Each row is one of 8 point defects in crystals that contain scandium. The columns hold the change in volume per atom, distance to the site's neighbours and maximum gap near the Fermi level. We calculated them in Quantum ESPRESSO with PBE.

```
crystal    crystal structure                      defect  change in volume (%)  mean distance to neighbours (Å)  max. gap near the Fermi level (eV)
Sc2InN3                 C2/m                     16.7% C                 1.960                           2.3173                               0.682
Lu3Sc2N5                R-3m                     6.67% O                -0.403                           2.3849                               0.307
ScNiSb          half-Heusler  Ge-doped, cell of 24 atoms                -1.207                           2.6000                               0.273
ScAl3O6                   R3  Zr-doped, cell of 40 atoms                 0.959                           2.1675                               5.007
Sc3AlN4                 R-3m                    16.7% Cd                 2.866                           2.4174                               0.576
YSc2N3                  Immm  Si-doped, cell of 30 atoms                 4.366                           2.5558                               0.202
Sc3Al2N5                R-3m                       20% O                 0.597                           2.2499                               0.888
ScAl2InO6                 R3   W-doped, cell of 40 atoms                 0.720                           2.1203                               3.231
```

The largest maximum gap near the Fermi level belongs to Zr-doped ScAl3O6 (5.007 eV). The smallest maximum gap near the Fermi level belongs to Si-doped YSc2N3 (0.202 eV). The distance to the site's neighbours and the maximum gap near the Fermi level mostly move in opposite directions here. Where the distance to the site's neighbours is larger, the maximum gap near the Fermi level is usually smaller. Take Ge-doped ScNiSb and Si-doped YSc2N3. The distance to the site's neighbours of Ge-doped ScNiSb is larger, 2.6000 Å against 2.5558 Å. But its maximum gap near the Fermi level is larger, 0.273 eV against 0.202 eV. The mean maximum gap near the Fermi level is 0.531 eV for the 5 crystals that contain nitrogen. It is 2.837 eV for all the others.